Computed values of density of states near the Fermi level and pair interaction energy for point defects in crystals that contain titanium

The density of states near the Fermi level and pair interaction energy of 6 point defects in crystals that contain titanium were calculated with PBEsol by means of the unnamed code. The values are reported in the table below.

\begin{tabular}{lrrrr}
\hline
crystal & crystal structure & defect & DOS within 0.4 eV of the Fermi level (states/eV per atom) & pair interaction energy, negative for attraction (eV) \\
\hline
Ti & P6/mmm & middle pair of Sn dopants, cell of 36 atoms & 1.13 & 0.00 \\
TiCo & CsCl type & close pair of Fe dopants, cell of 32 atoms & 1.03 & 0.01 \\
TiAl2 & I4\_1/amd & middle pair of Ge dopants, cell of 24 atoms & 0.50 & 0.08 \\
ZrTi4N5 & C2/m & far pair of Mo dopants, cell of 30 atoms & 0.39 & 0.00 \\
Ti3Se4 & P6\_3/m & close pair of Mo dopants, cell of 28 atoms & 0.56 & -0.07 \\
TiAl & P4/mmm & middle pair of Ge dopants, cell of 32 atoms & 0.83 & 0.05 \\
\hline
\end{tabular}

The pair interaction energy ranges from -0.07 eV for Ti3Se4 (close pair of Mo dopants) to 0.08 eV for TiAl2 (middle pair of Ge dopants). The pair interaction energy and the density of states near the Fermi level do not appear to be related in any clear way for the crystals listed here.